### Densities of states near the Fermi level of crystals that contain tin: calculated values

Calculations with PBEsol in CP2K 2026.2 were made for 10 crystals that contain tin, and the densities of states near the Fermi level obtained from them are listed below. Before these calculations, the structures had been relaxed with a different method, PBE. Unlike the other columns, the mean atomic mass was not calculated but taken from the chemical formula.

| crystal | structure | mean atomic mass (u) | DOS within 0.2 eV of the Fermi level (states/eV per atom) |
|---|---|---|---|
| MnCu2SnTe4 | I-42m | 101 | 0.258 |
| TiSnPb2Se6 | Pmm2 | 105 | 0.149 |
| CaZrIn3Sn3 | P4mm | 104 | 0.491 |
| Sc3Mn3Sn2 | P-6m2 | 67 | 0.812 |
| Pd5SnBi | R3m | 123 | 0.519 |
| CuAuSn2 | P-3m1 | 124 | 0.337 |
| MnCu2SnSe4 | I-42m | 77 | 0.178 |
| SnGeSiC | Pmm2 | 58 | 0.278 |
| CuAg2Sn | Pmn2_1 | 99 | 0.273 |
| SiGe4Sn3 | P-43m | 84 | 0.043 |

Across these crystals, the density of states near the Fermi level did not follow the mean atomic mass in any recognisable way. Although TiSnPb2Se6 and CaZrIn3Sn3 hardly differed in mean atomic mass (105 u against 104 u), they differed clearly in density of states near the Fermi level, which was 0.149 states/eV per atom for TiSnPb2Se6 and 0.491 states/eV per atom for CaZrIn3Sn3. The density of states near the Fermi level ranged from 0.043 states/eV per atom for SiGe4Sn3 to 0.812 states/eV per atom for Sc3Mn3Sn2.